Crystals of three elements, calculated volume per atom and net spin moment per atom outside the frozen 4f shells

Calculations with PBE+U in VASP 6.6.1 gave volume per atom and net spin moment per atom outside the frozen 4f shells for 7 crystals of three elements, as tabulated below. Mean atomic mass comes directly from the chemical formula, not from the calculations.

```
crystal           volume per atom (Å³)  mean atomic mass (u)  net moment per atom, without frozen 4f (μB)
SmNiO3 (Pnma)                    11.36                 51.41                                         0.20
DyFeO3 (Pnma)                    11.53                 53.27                                         0.00
Tb2NiO4 (Cmce)                   12.50                 62.94                                         0.00
Gd2Tb2Ni3 (P-3)                  22.03                115.49                                         2.13
EuTb2Ni2 (C2/m)                  24.32                117.44                                         1.45
GdDy2Tl5 (Cmcm)                  27.46                188.02                                         0.93
Pr3Gd2Ni2 (C2/c)                 27.71                122.09                                         2.19
```

Values of volume per atom range from 11.36 Å³ for SmNiO3 to 27.71 Å³ for Pr3Gd2Ni2. In most pairs of crystals, the one with the larger volume per atom also has the higher mean atomic mass. Pr3Gd2Ni2 and GdDy2Tl5 do not fit this pattern. Volume per atom is larger for Pr3Gd2Ni2 (27.71 Å³ against 27.46 Å³), while its mean atomic mass is lower (122.09 u against 188.02 u). GdDy2Tl5 and Pr3Gd2Ni2 have nearly the same volume per atom, 27.46 Å³ and 27.71 Å³, but clearly different mean atomic mass: 188.02 u against 122.09 u. The 3 crystals that contain oxygen have a mean volume per atom of 11.80 Å³. The others average 25.38 Å³.